The table lists the change in volume per atom and distance to the site's neighbours of 8 point defects in crystals that contain silicon. The values were calculated with r2SCAN in the unnamed plane-wave code.

```
crystal  crystal structure                      defect  change in volume (%)  mean distance to neighbours (Å)
SiGe5N8                 Pm  Ce-doped, cell of 28 atoms                 5.251                            2.138
Si                    Ia-3                    3.12% Bi                 2.223                            2.682
Si11Ge3                 Cm  Bi-doped, cell of 28 atoms                 2.121                            2.673
SrSi2               P4_332  Al-doped, cell of 24 atoms                 0.946                            2.458
Si2GeC                P3m1   N-doped, cell of 48 atoms                 0.703                            2.073
SiGe7               Pmn2_1  Al-doped, cell of 32 atoms                 0.695                            2.447
SiGe3                 P3m1  As-doped, cell of 48 atoms                 0.376                            2.500
MoSiSn              P3_212  Al-doped, cell of 27 atoms                −1.366                            2.699
```

Among these crystals, the change in volume per atom is largest for Ce-doped SiGe5N8 and smallest for Al-doped MoSiSn. The values are 5.251 % and −1.366 %. In this table, the change in volume per atom and the distance to the site's neighbours show no clear relation.